Calculations with PBEsol in GPAW provide the mean nearest-neighbour distance, density and formation energy of the 15 crystals that contain antimony compiled below. Mean atomic masses were determined from the formulas and are not computed results.

```
crystal             mean nearest-neighbour distance (Å)  density (g/cm³)  mean atomic mass (u)  formation energy (eV/atom)
Mn2Sb (P4/nmm)                                   2.6076             8.31                 77.21                        0.14
GaIn3Sb2As2 (Fmm2)                               2.5971             5.65                100.94                       -0.14
AlIn2SbP2 (Imm2)                                 2.5241             4.63                 73.39                       -0.20
Ba3SrBiSb (Imm2)                                 3.5197             5.54                138.39                       -0.85
ScSb (rock salt)                                 2.8985             5.68                 83.36                       -0.99
Al3Ga3SbAs5 (P3m1)                               2.4741             4.55                 65.54                       -0.32
CoSbO3 (P4mm)                                    1.9331             6.95                 45.74                       -0.99
SbAs4P3 (R3m)                                    2.4662             5.16                 64.30                        0.09
NaSbS2 (C2/c)                                    2.5708             3.78                 52.22                       -0.72
Cu3SbS4 (P-43m)                                  2.3954             4.75                 55.08                        0.02
Ga5InSb3As3 (Cm)                                 2.5281             5.49                 87.79                       -0.17
Al6SbN5 (P3m1)                                   1.9678             3.80                 29.47                       -1.10
Al2GaInSbAs5 (Cm)                                2.4990             4.86                 73.49                       -0.15
GaIn4Sb2As3 (Cm)                                 2.6051             5.65                 99.73                       -0.15
CsRbAgSbI6 (P4mm)                                3.1329             4.80                120.94                       -0.95
```

Sorting the crystals by formation energy does not produce any clear ordering in density. The 6 crystals that contain arsenic have a mean formation energy of -0.14 eV/atom, the others one of -0.63 eV/atom.

It should be kept in mind that such calculations do not show whether every crystal listed can be made. Some have so far been described only on paper.